Results for crystals of space group P-4m2: mean nearest-neighbour distance and Young's modulus

This table collects calculated mean nearest-neighbour distance and Young's modulus for 11 crystals of space group P-4m2. The calculations used PET-OMAD-S+D3(BJ) and were carried out in UPET 0.3.1.

<table>
<tr><th>crystal</th><th>mean nearest-neighbour distance (Å)</th><th>Young's modulus (GPa)</th></tr>
<tr><td>GaAlN2</td><td>1.9028</td><td>270</td></tr>
<tr><td>In2AsP</td><td>2.5503</td><td>73</td></tr>
<tr><td>Mg2SeS</td><td>2.4596</td><td>37</td></tr>
<tr><td>Al2SbAs</td><td>2.5046</td><td>83</td></tr>
<tr><td>B2AsN</td><td>1.7635</td><td>340</td></tr>
<tr><td>AlGa2In3As6</td><td>2.4865</td><td>75</td></tr>
<tr><td>GaInSb2</td><td>2.6708</td><td>60</td></tr>
<tr><td>GaAlP2</td><td>2.3399</td><td>112</td></tr>
<tr><td>GaInP2</td><td>2.3937</td><td>90</td></tr>
<tr><td>Be2TeS</td><td>2.1948</td><td>131</td></tr>
<tr><td>In2SbAs</td><td>2.6694</td><td>59</td></tr>
</table>

In general, a higher Young's modulus goes with a smaller mean nearest-neighbour distance in this table. The tendency does not hold for In2AsP and Mg2SeS. Although In2AsP has a higher Young's modulus (73 GPa against 37 GPa), its mean nearest-neighbour distance is larger (2.5503 Å against 2.4596 Å). The mean nearest-neighbour distance ranges from 1.7635 Å for B2AsN to 2.6708 Å for GaInSb2.